The table lists the ionisation energy, minimum direct gap and electron affinity of 7 films that contain selenium, calculated with PBE in CP2K. The crystal structures were relaxed beforehand with r2SCAN.

| crystal | crystal structure | film | ionisation energy (eV) | minimum direct gap (eV) | electron affinity (eV) |
|---|---|---|---|---|---|
| Rb2Se(110) | antifluorite | 11.5 Å | 3.288 | 1.615 | 1.742 |
| CdPbSeS(11-20) | P3m1 | 6.1 Å | 4.858 | 1.341 | 3.723 |
| Hg3Te2Se(100) | I-4m2 | 4.5 Å | 5.013 | 1.049 | 3.964 |
| Ge2SnTe2Se(11-20) | P3m1 | 6.3 Å | 5.033 | 0.859 | 4.324 |
| ZnPbSeS(10-10) | P6_3mc | 3.4 Å | 5.235 | 1.763 | 3.757 |
| HgSe(11-20) | wurtzite | 6.6 Å | 5.569 | 1.177 | 4.407 |
| InAgSe2(110) | I-42d | 6.4 Å | 5.673 | 1.450 | 4.222 |

In most cases, the crystal with the higher ionisation energy also has the larger electron affinity. ZnPbSeS(10-10) and Hg3Te2Se(100) go against this. ZnPbSeS(10-10) has the higher ionisation energy (5.235 eV against 5.013 eV), yet its electron affinity is smaller: 3.757 eV against 3.964 eV. Range of the ionisation energy: from 3.288 eV for Rb2Se(110) to 5.673 eV for InAgSe2(110).